# Transverse speed of sound and maximum zone-centre phonon frequency without LO shift of crystals of space group Cm

The values in the table are computed ones: the transverse speed of sound and maximum zone-centre phonon frequency without LO shift of 19 crystals of space group Cm, from PET-OMat-S runs in UPET 0.3.1.

```
crystal     transverse speed of sound (km/s)  max. phonon at Γ, no LO shift (cm⁻¹)
Mo3Si5Ge                                4.82                                411.99
Si6GeSnC4                               4.51                                748.19
Sc3GaInN5                               4.40                                590.25
YSc4B2N7                                4.12                               1400.93
TaW3Si7Ge                               3.89                                412.65
ScGa2In3N6                              3.24                                618.24
Al5Co4Au                                2.90                                374.09
VMoH                                    2.89                               1439.39
Nb3Co6PtW3                              2.83                                353.85
AlIn2As2P                               2.61                                395.88
HfNbAs4                                 2.56                                242.78
Ni3SiSn3                                2.33                                275.75
ZnCdCo2O4                               2.26                                509.57
Ga3InSb3As                              2.22                                227.26
Sc2Sn2Se5                               2.09                                230.51
Cu4AgRh                                 1.99                                231.78
Ge2SnPb                                 1.87                                205.50
Zn2HgPbTe4                              1.17                                171.41
Au3SiSn3                                1.14                                245.03
```

There is a tendency in the table: a higher maximum zone-centre phonon frequency without LO shift mostly comes with a higher transverse speed of sound. The tendency does not hold for VMoH and Mo3Si5Ge. The maximum zone-centre phonon frequency without LO shift of VMoH is higher, 1439.39 cm⁻¹ compared with 411.99 cm⁻¹, but its transverse speed of sound, 2.89 km/s, is lower than that of Mo3Si5Ge, 4.82 km/s.